Ran 7 crystals of space group P-43m in UPET with PET-OMAD-S. The table lists the resulting minimum optical phonon frequency and entropy at 298 K.

```
crystal   min. optical phonon at Γ (cm⁻¹)  entropy at 298 K (J/(K·mol of atoms))
In4Sb3P                              41.5                                     42
Zn4TeSe3                             60.5                                     38
AlIn3As4                             46.4                                     37
Ga3AlAs4                             68.3                                     32
Al4Sb3As                             70.9                                     32
Al3InP4                              82.9                                     24
SiSn3C4                             130.8                                     18
```

Where the minimum optical phonon frequency is higher, the entropy at 298 K is mostly lower. Compare Zn4TeSe3 and AlIn3As4. Zn4TeSe3 has the higher minimum optical phonon frequency, 60.5 cm⁻¹ against 46.4 cm⁻¹. But its entropy at 298 K is higher, 38 J/(K·mol of atoms) against 37 J/(K·mol of atoms). Entropy at 298 K runs from 18 J/(K·mol of atoms) for SiSn3C4 up to 42 J/(K·mol of atoms) for In4Sb3P.